**Crystals that contain magnesium: mean nearest-neighbour distance and band gap**

The table lists mean nearest-neighbour distance and band gap for 10 crystals that contain magnesium. All values were calculated with r2SCAN in the unnamed code.

| crystal | structure | mean nearest-neighbour distance (Å) | band gap (eV) |
|---|---|---|---|
| BaMgAl3 | I-4m2 | 2.910 | 0.00 |
| LiMg7 | P-6m2 | 3.121 | 0.00 |
| LiMg14Hf | Amm2 | 3.092 | 0.00 |
| MgPbSeS | P4/mmm | 2.854 | 0.00 |
| Mg2VO3 | Immm | 2.089 | 2.11 |
| MgZn3SeS3 | P3m1 | 2.366 | 2.24 |
| MgZnC2N4 | P2/m | 1.464 | 2.48 |
| Mg2TaSb3O12 | Cmm2 | 1.987 | 2.71 |
| Mg5ZnO6 | P4/mmm | 2.100 | 3.57 |
| Mg2ZnO3 | P2_1/m | 2.102 | 3.88 |

Where the mean nearest-neighbour distance is larger, the band gap is mostly smaller. Mg2ZnO3 and MgZnC2N4 go against this tendency. Mg2ZnO3 has the larger mean nearest-neighbour distance of the two (2.102 Å against 1.464 Å). Yet its band gap is larger: 3.88 eV against 2.48 eV.

For LiMg7 the mean nearest-neighbour distance is 3.121 Å, the largest value here. For MgZnC2N4 it is 1.464 Å, the smallest value. Compare Mg2VO3 (mean nearest-neighbour distance 2.089 Å, band gap 2.11 eV) with Mg2ZnO3 (mean nearest-neighbour distance 2.102 Å, band gap 3.88 eV). The mean nearest-neighbour distances are close, the band gaps clearly differ.